# Crystals of space group Pmmm that contain platinum: density, net spin moment per atom and lattice parameter a

This table holds density, net spin moment per atom and lattice parameter a for 8 crystals of space group Pmmm that contain platinum. The values come from PBE calculations run in VASP 6.6.1.

```
crystal        density (g/cm³)  net moment per atom (μB)  a (Å)
MnFePd5Pt                 11.7                     1.094   3.91
MnFe2Ni7Pt2               11.0                     1.204   3.65
TiFeNiPt                  11.2                     0.458   3.71
FeCoNiPt                  12.3                     1.397   3.64
FeNi2Pt3                  15.4                     0.913   2.72
MnFePdPt                  11.9                     1.886   3.65
MnFeNi5Pt                 10.4                     1.229   3.62
Fe2CoNi2Pd2Pt             11.1                     1.278   3.64
```

In this table, the lattice parameter a and the net spin moment per atom are not related in any clear way.